Here we collect the estimated Vickers hardness and Debye temperature of 7 crystals that contain silicon. The values come from calculations with PET-OMat-S, run in UPET 0.3.1.

| crystal | structure | estimated Vickers hardness (GPa) | elastic Debye temperature (K) |
|---|---|---|---|
| Si7Ge | P-4m2 | 9 | 560 |
| Si14GeSn | P-42m | 8 | 525 |
| Si10GeSn | Cm | 8 | 493 |
| SiGe | Pm | 8 | 435 |
| Si5Ge5SnC | Cm | 8 | 421 |
| SiGe7 | P-43m | 7 | 353 |
| Si5Ge5Sn2 | P3m1 | 6 | 359 |

In this table, the Debye temperature of Si7Ge is the highest, at 560 K. That of SiGe7 is the lowest, at 353 K. The Debye temperature tends to follow the estimated Vickers hardness. When the estimated Vickers hardness is higher, the Debye temperature is mostly higher. SiGe7 and Si5Ge5Sn2 break the pattern. The estimated Vickers hardness is 7 GPa for SiGe7 and 6 GPa for Si5Ge5Sn2. The Debye temperature is 353 K for SiGe7 and 359 K for Si5Ge5Sn2, so that of SiGe7 is lower.